The effective electron mass and band gap given below for 14 crystals of four elements come from calculations with r2SCAN in the unnamed plane-wave code. Unlike the other columns, the mean atomic mass comes straight from the chemical formula and was not calculated.

| crystal | structure | electron mass (mₑ) | band gap (eV) | mean atomic mass (u) |
|---|---|---|---|---|
| YScV2O8 | I-4 | 2.147 | 2.9 | 30.31 |
| LaLuNb2S8 | I-4 | 1.345 | 1.2 | 63.01 |
| TiSi2SnO8 | P3m1 | 1.178 | 4.1 | 29.23 |
| LaYAl2O6 | I-42m | 0.627 | 4.2 | 37.78 |
| NbPb2BiO6 | Amm2 | 0.593 | 2.0 | 81.23 |
| BaSrHf2O6 | Cmmm | 0.495 | 4.2 | 67.79 |
| Ba2AlSbO6 | P4/mmm | 0.295 | 1.0 | 51.94 |
| HfTiGe2O6 | P4/mmm | 0.277 | 1.5 | 46.76 |
| MgZnCd2S4 | Pmmm | 0.232 | 0.7 | 55.34 |
| MgBeGe2As4 | I-4 | 0.211 | 0.9 | 59.78 |
| BeCd5Te4Se2 | P3m1 | 0.120 | 0.7 | 103.28 |
| Zn3Cd2Te3Se2 | R3m | 0.112 | 0.7 | 96.17 |
| Na4Zn3HgAs4 | I-42m | 0.091 | 0.4 | 65.70 |
| In6SbAsP4 | Cm | 0.044 | 0.5 | 84.12 |

Averaged over the 7 crystals that contain oxygen, the band gap is 2.8 eV, whereas the remaining crystals average 0.7 eV. There is a general tendency for the band gap to be larger where the effective electron mass is larger. LaLuNb2S8 and BaSrHf2O6 run against this tendency. Although the effective electron mass of LaLuNb2S8 is larger, 1.345 mₑ as against 0.495 mₑ, its band gap (1.2 eV) is smaller than that of BaSrHf2O6 (4.2 eV).